For 12 crystals of space group P-3m1, the density, volume per atom and formation energy were computed with PBEsol in Quantum ESPRESSO 7.5, and the results appear in the table. The mean atomic mass in the table was not a result of the calculations. It followed directly from the chemical formula.

| crystal | density (g/cm³) | mean atomic mass (u) | volume per atom (Å³) | formation energy (eV/atom) |
|---|---|---|---|---|
| In2AgF3 | 6.372 | 66 | 17.133 | −1.29 |
| Rb2Na | 1.596 | 65 | 67.256 | 0.02 |
| Sc3Ni2Pt | 7.766 | 75 | 15.941 | −0.74 |
| Zr4Sn2CN | 7.583 | 79 | 17.200 | −1.10 |
| Ba3HfSn2O9 | 7.607 | 65 | 14.144 | −2.68 |
| Mg2ZnAu3 | 11.841 | 117 | 16.475 | −0.47 |
| Al2GaInS6 | 3.647 | 43 | 19.620 | −0.74 |
| Ca2SiO4 | 3.180 | 25 | 12.849 | −3.04 |
| Ta3Nb3C2N4 | 11.695 | 75 | 10.668 | −0.96 |
| Cu3Au5Sn8 | 10.594 | 133 | 20.820 | −0.17 |
| AlIr2Si2 | 10.604 | 94 | 14.645 | −0.64 |
| CaMg2Bi2 | 5.702 | 101 | 29.512 | −0.57 |

Where the mean atomic mass was higher, the density was usually higher too. A counterexample came from CaMg2Bi2 and Sc3Ni2Pt: with 101 u the mean atomic mass of CaMg2Bi2 was higher than the 75 u of Sc3Ni2Pt, but its density of 5.702 g/cm³ was lower than 7.766 g/cm³.

The lower density of CaMg2Bi2 came entirely from how much room its atoms took up: 29.512 Å³ per atom, while Sc3Ni2Pt needed only 15.941 Å³. That outweighed the heavier atoms of CaMg2Bi2, because density is mean atomic mass divided by volume per atom. The expected order also failed to hold for Cu3Au5Sn8 and Ta3Nb3C2N4. It was Cu3Au5Sn8 that had the higher mean atomic mass, 133 u against 75 u, but the density of Cu3Au5Sn8 was lower, 10.594 g/cm³ against 11.695 g/cm³ for Ta3Nb3C2N4. Cu3Au5Sn8 was less dense than Ta3Nb3C2N4 even though its atoms were heavier. The reason was space: each atom took up 20.820 Å³, against 10.668 Å³ in Ta3Nb3C2N4. Since density is the mean atomic mass divided by the volume per atom, the extra room more than offset the extra mass. In2AgF3 and Rb2Na matched closely in mean atomic mass, with 66 u and 65 u, while their densities of 6.372 g/cm³ and 1.596 g/cm³ were clearly apart. At one end of the range was Mg2ZnAu3, with a density of 11.841 g/cm³. At the other was Rb2Na, with 1.596 g/cm³. The calculations left open whether all of these crystals could be made. A few existed only as predictions on paper.